# Calculated bulk modulus, Young's modulus and density of crystals of space group Pmm2

The table gives the bulk modulus, Young's modulus and density calculated for 18 crystals of space group Pmm2. The calculations were performed with UPET 0.3.1 at the PET-OMat-S level.

| crystal | bulk modulus (GPa) | Young's modulus (GPa) | density (g/cm³) |
|---|---|---|---|
| Cu2AgIr | 150.7 | 136 | 12.46 |
| CuAuPdSn | 116.4 | 55 | 12.01 |
| Ni6PtRu | 198.3 | 201 | 11.34 |
| Ni6MoSn | 193.2 | 186 | 9.53 |
| Co5CuSn2 | 141.2 | 123 | 9.39 |
| Cu5PdSn2 | 109.4 | 91 | 9.28 |
| In2Ni3Cu2Ag | 123.1 | 106 | 9.28 |
| RuMoSiGe | 200.0 | 166 | 8.80 |
| ZnFeNiAg | 124.2 | 115 | 8.76 |
| Nb3MoN4 | 328.6 | 447 | 8.24 |
| CaLaSn5Pb | 46.6 | 51 | 7.24 |
| BaSrAl2Pt2 | 51.1 | 32 | 7.00 |
| Si5Pb3 | 49.2 | 30 | 5.75 |
| Li3Al2Pd3 | 90.8 | 79 | 5.69 |
| Al5NiCu2 | 107.0 | 99 | 4.76 |
| Si5Ge2SnC4 | 129.6 | 180 | 4.32 |
| AlGa5As3P3 | 68.3 | 107 | 4.31 |
| Mg3HgSe2S2 | 48.3 | 46 | 3.98 |

Crystals with a higher Young's modulus tend to have a higher bulk modulus as well. An exception is found for AlGa5As3P3 and CuAuPdSn. The Young's modulus of AlGa5As3P3 is higher (107 GPa against 55 GPa), yet its bulk modulus is lower (68.3 GPa against 116.4 GPa). An additional counterexample is provided by Ni6MoSn relative to RuMoSiGe. The higher Young's modulus is found for Ni6MoSn (186 GPa, as opposed to 166 GPa), while the bulk modulus of Ni6MoSn, at 193.2 GPa, is lower than that of RuMoSiGe at 200.0 GPa.